## Computed bulk modulus, minimum optical phonon frequency and elastic constant C44 of some crystals of space group P4/mmm

Using UPET, the bulk modulus, minimum optical phonon frequency and elastic constant C44 of 15 crystals of space group P4/mmm were calculated with PET-OMat-S. The results are set out in the table below.

| crystal | bulk modulus (GPa) | min. optical phonon at Γ (cm⁻¹) | C44 (GPa) |
|---|---|---|---|
| Li2IBr | 21 | −91.0 | 16.25 |
| NbCrC2 | 210 | −39.7 | 95.48 |
| InCuAu2 | 104 | 32.5 | 29.48 |
| Fe4CoPd5 | 141 | 52.3 | 96.88 |
| Mn3Co | 137 | 53.4 | 100.11 |
| Mn4Ga5Ni | 104 | 58.4 | 80.94 |
| AlGa4Co5 | 172 | 79.1 | 108.59 |
| Lu3InN4 | 163 | 82.1 | 118.96 |
| TaAl2Rh | 169 | 82.1 | 92.02 |
| VW2MoSi8 | 199 | 85.0 | 172.50 |
| Ti2Al9W | 108 | 88.2 | 75.69 |
| Al4CoNiIr2 | 191 | 106.0 | 123.13 |
| Ti2AlAg | 107 | 109.5 | 77.69 |
| Nb3Co12W | 212 | 128.8 | 155.62 |
| NbZnNi2 | 166 | 143.4 | 107.77 |

No crystal in the table exceeds Nb3Co12W in bulk modulus, which reaches 212 GPa there, and none falls below Li2IBr, at 21 GPa. By and large, bulk modulus and elastic constant C44 rise together in this table, with a higher bulk modulus usually meaning a higher elastic constant C44.

Not every pair fits, however. For NbCrC2 and Lu3InN4 the bulk modulus is 210 GPa and 163 GPa, and the elastic constant C44 is 95.48 GPa and 118.96 GPa, so the higher bulk modulus here goes with the lower elastic constant C44. Among the crystals listed, 3 contain niobium. Their bulk modulus averages 196 GPa, compared with 135 GPa for the others.

A negative entry in this table of phonon frequencies should be read as an imaginary frequency, and it indicates that the structure is unstable in this form.